Crystals of space group P3m1 that contain carbon: mean nearest-neighbour distance, density and formation energy

All the values in the table below come from calculations, not measurements: r2SCAN in VASP was used to work out the mean nearest-neighbour distance, density and formation energy of 13 crystals of space group P3m1 that contain carbon. It is worth remembering that not all of these crystals need to be makeable, and calculations of this kind cannot tell us which are. Some exist only on paper.

| crystal | mean nearest-neighbour distance (Å) | density (g/cm³) | formation energy (eV/atom) |
|---|---|---|---|
| RuWC2 | 1.981 | 10.399 | 0.533 |
| Ge3Sn2C3 | 2.005 | 6.021 | 0.676 |
| Si5Ge3SnC3 | 2.117 | 4.528 | 0.274 |
| AlWAsC | 2.127 | 7.710 | 0.267 |
| ZrNb3Mo2C3 | 2.176 | 7.917 | -0.477 |
| Ta3Nb3C4 | 2.178 | 10.824 | -0.467 |
| Hf4PtSnC4 | 2.194 | 10.238 | -0.353 |
| Ti2AlW2C3 | 2.211 | 9.165 | -0.501 |
| Si11C | 2.237 | 2.404 | 0.177 |
| Si3Ge3PbC | 2.256 | 5.255 | 0.306 |
| Nb5MoAs3C3 | 2.334 | 8.031 | -0.467 |
| Hf5Ge3PbC3 | 2.347 | 9.293 | -0.116 |
| Nb2Ge3Pb4C3 | 2.453 | 7.864 | 0.662 |

The largest mean nearest-neighbour distance in this table is that of Nb2Ge3Pb4C3, 2.453 Å, while the smallest is that of RuWC2, 1.981 Å. There is no clear link between the mean nearest-neighbour distance and the formation energy among these crystals.